### A survey of minimum direct gap, surface energy and ionisation energy in films that contain strontium

This table gathers the minimum direct gap, surface energy and ionisation energy of 6 films that contain strontium, all computed at the PBEsol level with VASP 6.6.1.

```
crystal          crystal structure    film  minimum direct gap (eV)  surface energy (J/m²)  ionisation energy (eV)
BaSrBi(100)                   Imm2   5.1 Å                    0.292                  0.349                   2.193
Sr2MgH6(10-10)               P-3m1  18.7 Å                    1.641                  0.746                   2.799
Sr4MgZnN4(100)                Cmmm   5.4 Å                    0.216                  0.515                   2.936
SrCa4O5(010)                  C2/m   6.8 Å                    2.252                  1.410                   3.585
SrCd2As2(10-11)              P-3m1   6.8 Å                    0.704                  0.437                   3.909
SrZrO3(100)                   Pnma   8.7 Å                    3.568                  1.255                   5.905
```

Of all the entries, SrCa4O5(010) shows the highest surface energy and BaSrBi(100) the lowest: 1.410 J/m² against 0.349 J/m². Broadly speaking, minimum direct gap and surface energy increase together in this table. The tendency does not hold everywhere. For BaSrBi(100), the minimum direct gap is 0.292 eV, above the 0.216 eV of Sr4MgZnN4(100), but the surface energy of BaSrBi(100), 0.349 J/m², is lower than that of Sr4MgZnN4(100), 0.515 J/m².